This report covers 8 crystals of space group P6/mmm that contain platinum. Their volume per atom, density and density of states near the Fermi level were obtained from PBEsol calculations carried out in Quantum ESPRESSO and are given in the following table. The mean atomic mass is included for reference. It is obtained from the formula and does not depend on the calculations.

\begin{tabular}{lrrrr}
\hline
crystal & volume per atom (Å³) & density (g/cm³) & DOS within 0.2 eV of the Fermi level (states/eV per atom) & mean atomic mass (u) \\
\hline
PtSn & 20.58 & 12.66 & 0.77 & 157 \\
YPt5 & 17.67 & 16.67 & 0.68 & 177 \\
BaPt5 & 18.88 & 16.32 & 0.60 & 185 \\
SrPt5 & 18.25 & 16.12 & 0.58 & 177 \\
YPt6B2 & 16.06 & 14.72 & 0.29 & 142 \\
CaPt6B2 & 16.05 & 14.17 & 0.29 & 137 \\
SrPt6B2 & 16.43 & 14.37 & 0.27 & 142 \\
Li2Pt & 13.08 & 8.84 & 0.23 & 70 \\
\hline
\end{tabular}

On the whole, volume per atom and density of states near the Fermi level move in the same direction across the table, although individual crystals depart from this. SrPt6B2 and CaPt6B2 form an exception: the larger volume per atom belongs to SrPt6B2 (16.43 Å³, compared with 16.05 Å³), whereas its density of states near the Fermi level (0.27 states/eV per atom) is lower than that of CaPt6B2 (0.29 states/eV per atom). The largest volume per atom in the table belongs to PtSn (20.58 Å³), the smallest to Li2Pt (13.08 Å³).